Density and band gap of crystals of space group P4_2/mnm from calculation

Using VASP 6.6.1 with r2SCAN, the density and band gap were calculated for 8 crystals of space group P4_2/mnm, and the table below presents them side by side.

| crystal | density (g/cm³) | band gap (eV) |
|---|---|---|
| Ga3Os | 9.30 | 0.89 |
| MoO2 | 6.47 | 0.00 |
| SbO2 | 6.31 | 0.00 |
| PbBr2 | 5.26 | 2.97 |
| K2Zn6O7 | 4.94 | 1.37 |
| PbO2 | 9.33 | 0.00 |
| HgBi2O6 | 9.18 | 0.00 |
| CaC2 | 2.05 | 2.27 |

If we separate out the 5 crystals that contain oxygen, their mean band gap is 0.27 eV, while the others average 2.04 eV. As a tendency, the crystals whose density is higher show a smaller band gap, even if a few do not fit. A counterexample is provided by Ga3Os, whose density of 9.30 g/cm³ is higher than the 6.31 g/cm³ of SbO2, while its band gap (0.89 eV) is nevertheless larger than the 0.00 eV of SbO2.